For each of 11 crystals that contain calcium, the bulk modulus, effective electron mass and elastic constant C33 were calculated with PBEsol in GPAW and entered in the table below.

```
crystal            bulk modulus (GPa)  electron mass (mₑ)  C33 (GPa)
CaTaNO2 (P4/mmm)                211.6               0.361      451.2
CaMgSi2O6 (R-3)                 131.7               0.525      215.0
CaZn3O4 (P3m1)                  119.6               0.215      181.9
CaZrSeO2 (P4/mmm)               109.7               0.433      157.5
Ca2ZnN2 (I4/mmm)                 87.6               1.245      238.9
BaCa2F6 (P-3m1)                  74.6               0.520      123.4
CaAlAsO (P6_3mc)                 71.7               0.307      107.8
CaMgS2 (P4/mmm)                  68.2               0.334      144.9
Ca2MgTe3 (P-3m1)                 43.6               0.372       73.2
CaMgTe2 (P3m1)                   30.1               0.210       43.6
CaGa2Se4 (I-4)                   28.5               0.237       25.6
```

The bulk modulus and the elastic constant C33 broadly go together: crystals whose bulk modulus is higher mostly have a higher elastic constant C33. A departure from this is found for CaZn3O4 and Ca2ZnN2. Although the bulk modulus of CaZn3O4 is higher (119.6 GPa versus 87.6 GPa), its elastic constant C33 is lower (181.9 GPa versus 238.9 GPa). The highest bulk modulus belongs to CaTaNO2 (211.6 GPa) and the lowest to CaGa2Se4 (28.5 GPa). Averaged over the 5 crystals that contain oxygen, the bulk modulus is 128.9 GPa, against 55.4 GPa for the others.